## Crystals of space group Pmm2 that contain iodine: density, lattice parameter a and formation energy

What follows is a table of 9 crystals of space group Pmm2 that contain iodine, each given with its density, lattice parameter a and formation energy. None of these figures was measured: they come from calculations with PET-MAD-S 1.6, carried out in UPET.

\begin{tabular}{lrrr}
\hline
crystal & density (g/cm³) & a (Å) & formation energy (eV/atom) \\
\hline
Cs2Pb2I3Br3 & 4.6 & 6.1507 & -1.4527 \\
Cs2Pb2I3Cl3 & 4.4 & 6.0270 & -1.5301 \\
CaMgAsI & 3.0 & 4.5036 & -1.1169 \\
Cs2Pb2I3F3 & 4.6 & 4.9046 & -1.9290 \\
CaCdAsI & 3.8 & 4.6112 & -0.9053 \\
KCuAgI3 & 4.9 & 4.3507 & -0.8341 \\
KNaAgI3 & 3.9 & 4.4616 & -1.2377 \\
CaZnAsI & 3.7 & 4.3034 & -0.8934 \\
KLiAgI3 & 4.2 & 4.4008 & -1.2416 \\
\hline
\end{tabular}

Of all the entries, Cs2Pb2I3Br3 shows the largest lattice parameter a and CaZnAsI the smallest: 6.1507 Å against 4.3034 Å. A higher formation energy usually goes along with a smaller lattice parameter a, although the pattern is not strict.

The tendency does not hold everywhere. For CaCdAsI, the formation energy is -0.9053 eV/atom, above the -1.2416 eV/atom of KLiAgI3, but the lattice parameter a of CaCdAsI, 4.6112 Å, is larger than that of KLiAgI3, 4.4008 Å. Averaged over the 3 crystals that contain lead, the lattice parameter a is 5.6941 Å. For the remainder, the average is 4.4386 Å. In the series Cs2Pb2I3F3 4.9046 Å, Cs2Pb2I3Cl3 6.0270 Å, Cs2Pb2I3Br3 6.1507 Å, only one element changes, moving down a group of the periodic table, and the lattice parameter a rises at every step. These calculations do not reveal whether each crystal can be made in practice. Some of the structures considered here are purely hypothetical.